Table of lattice parameter b, longitudinal speed of sound, formation energy and transverse speed of sound for crystals of space group P1

Calculated values of the lattice parameter b, longitudinal speed of sound, formation energy and transverse speed of sound follow for 8 crystals of space group P1. The method is SevenNet-0+D3(BJ), and the program is SevenNet 0.13.0.

| crystal | b (Å) | longitudinal speed of sound (km/s) | formation energy (eV/atom) | transverse speed of sound (km/s) |
|---|---|---|---|---|
| In4Te3S3 | 6.9413 | 2.576 | -0.424 | 1.2 |
| ZnBe2Cd3Se6 | 7.0076 | 3.997 | -0.618 | 1.9 |
| ZnBe2Cd3S6 | 6.6601 | 4.925 | -0.818 | 2.4 |
| Mg3ZnCd2Se6 | 8.4182 | 3.996 | -0.915 | 1.8 |
| Mg4Hf2SiSnN8 | 5.8380 | 6.205 | -1.165 | 3.2 |
| Mg4Si3GeN8 | 5.3336 | 9.150 | -1.195 | 5.0 |
| ZnBe2Cd3O6 | 5.6488 | 5.315 | -1.595 | 2.4 |
| Ta5NbO15 | 7.1953 | 5.103 | -2.763 | 2.7 |

Crystals with a higher formation energy mostly have a lower longitudinal speed of sound. Mg4Hf2SiSnN8 and Ta5NbO15 run against this tendency. Mg4Hf2SiSnN8 has the higher formation energy, -1.165 eV/atom against -2.763 eV/atom, but its longitudinal speed of sound, 6.205 km/s, is higher than the 5.103 km/s of Ta5NbO15.